Let me start with what is in the table: 8 crystals of space group Cmmm that contain rhodium and their bulk modulus, density and lattice parameter a, each value from a MACE 0.3.16 calculation with MACE-MPA-0.

\begin{tabular}{lrrr}
\hline
crystal & bulk modulus (GPa) & density (g/cm³) & a (Å) \\
\hline
RhIrO4 & 218.93 & 9.01 & 6.439 \\
Al4CoPtRh2 & 195.49 & 8.84 & 6.007 \\
Co3Rh & 208.47 & 9.67 & 5.158 \\
TaAl8CuRh2 & 116.08 & 5.19 & 5.576 \\
Fe2CoRh & 204.50 & 8.94 & 5.892 \\
RhIr3O8 & 240.31 & 10.10 & 6.444 \\
Al8CoCuRh2 & 125.19 & 4.64 & 5.475 \\
NbAl8CuRh2 & 113.46 & 4.52 & 5.589 \\
\hline
\end{tabular}

On the whole, density and bulk modulus go up together, in the sense that crystals whose density is higher mostly have a higher bulk modulus. Take Co3Rh and RhIrO4, though. The density of Co3Rh is higher, 9.67 g/cm³ to 9.01 g/cm³, but its bulk modulus, at 208.47 GPa, is lower than the 218.93 GPa of RhIrO4.

Of all the crystals here, RhIr3O8 gives the highest bulk modulus, 240.31 GPa, and NbAl8CuRh2 the lowest bulk modulus, 113.46 GPa. If we take just the 3 crystals that contain copper, their bulk modulus averages 118.24 GPa, against 213.54 GPa for the other crystals.